### Calculated electron affinity, ionisation energy and minimum direct gap of films that contain zinc

For 10 films that contain zinc, the electron affinity, ionisation energy and minimum direct gap were calculated with LAK using VASP and are given below. The structures used had been relaxed beforehand with PBEsol.

```
crystal           crystal structure                     film  electron affinity (eV)  ionisation energy (eV)  minimum direct gap (eV)
MgZnGe3O8(100)                    –  10 Å, Zn at the surface                    3.24                    7.13                    3.885
ZnCdSeS(11-20)                 P3m1                    8.1 Å                    3.66                    6.35                    2.681
Zn3HgS4(010)                     Cm                    9.6 Å                    3.77                    6.26                    2.498
ZnGeN2(010)                  Pna2_1                   16.0 Å                    4.01                    6.24                    2.229
MgZn2CdTe4(010)                  Cm                    4.4 Å                    2.87                    5.62                    2.747
ZnHg4Se5(11-20)                 R3m                    8.5 Å                    4.48                    5.59                    1.113
Mg2ZnCdS4(11-20)               R-3m                    9.2 Å                    3.97                    5.36                    1.471
Mg3ZnSn2O6(100)                   –  13 Å, Sn at the surface                    3.05                    5.14                    2.594
MgZnNF(11-20)                 P-6m2                    7.0 Å                    3.04                    4.73                    1.829
NaZnP(100)                   P4/nmm                   12.0 Å                    2.59                    3.96                    1.373
```

The ionisation energy ranges from 3.96 eV for NaZnP(100) to 7.13 eV for MgZnGe3O8(100). A general tendency is observed for the ionisation energy and the minimum direct gap to rise together.

An exception is formed by ZnHg4Se5(11-20) and MgZnNF(11-20): ZnHg4Se5(11-20) has the higher ionisation energy (5.59 eV against 4.73 eV), yet its minimum direct gap is smaller (1.113 eV against 1.829 eV). MgZn2CdTe4(010) and ZnHg4Se5(11-20) have nearly the same ionisation energy (5.62 eV and 5.59 eV), but clearly different values of minimum direct gap (2.747 eV and 1.113 eV).